We compute the density and volume per atom of 11 crystals with the fcc structure with BLYP+D3(BJ), using the unnamed plane-wave code, and collect the results in the table below.

```
crystal  density (g/cm³)  volume per atom (Å³)
Au                 18.62                  17.6
Os                 22.11                  14.3
Cu                  9.49                  11.1
Rh                 12.37                  13.8
Ni                  9.25                  10.5
Al                  2.89                  15.5
Pb                 11.20                  30.7
Sb                  7.53                  26.9
Ag                 10.61                  16.9
Pt                 21.08                  15.4
Ir                 22.23                  14.4
```

The density ranges from 2.89 g/cm³ for Al to 22.23 g/cm³ for Ir. The entries do not reveal a consistent dependence of the density on the volume per atom. To convert, we divide the mean atomic mass in u by the volume per atom in Å³ and multiply by 1.6605, which yields the density in g/cm³.